Band gaps across crystals of space group P2_1

Here we have 9 crystals of space group P2_1, and the table gives their band gaps as we calculate them with PW91 in GPAW. We take the crystal structures as relaxed beforehand with PBEsol, and compute everything here on top of them. The mean atomic mass in the table doesn't come from the calculations. We get it straight from the formula.

```
crystal    band gap (eV)  mean atomic mass (u)
CoIrSi2            0.000                 76.83
HfWO4              0.000                 71.05
YTaO4              3.141                 55.64
CoPdSi2            0.000                 55.38
Al2CoNi            0.000                 42.90
YNbO4              2.619                 40.97
SnSiO4             3.176                 35.13
Mg2SiGeN4          3.518                 25.67
Li2H2SeO5          4.277                 17.49
```

We get a mean band gap of 0.000 eV for the 3 crystals that contain cobalt and 2.788 eV for all the others. Band gap and mean atomic mass tend to pull in opposite directions here: a larger band gap usually comes with a lower mean atomic mass. YTaO4 breaks this: its band gap is 3.141 eV against 0.000 eV for Al2CoNi, so it has the larger band gap, yet its mean atomic mass of 55.64 u is higher than the 42.90 u of Al2CoNi.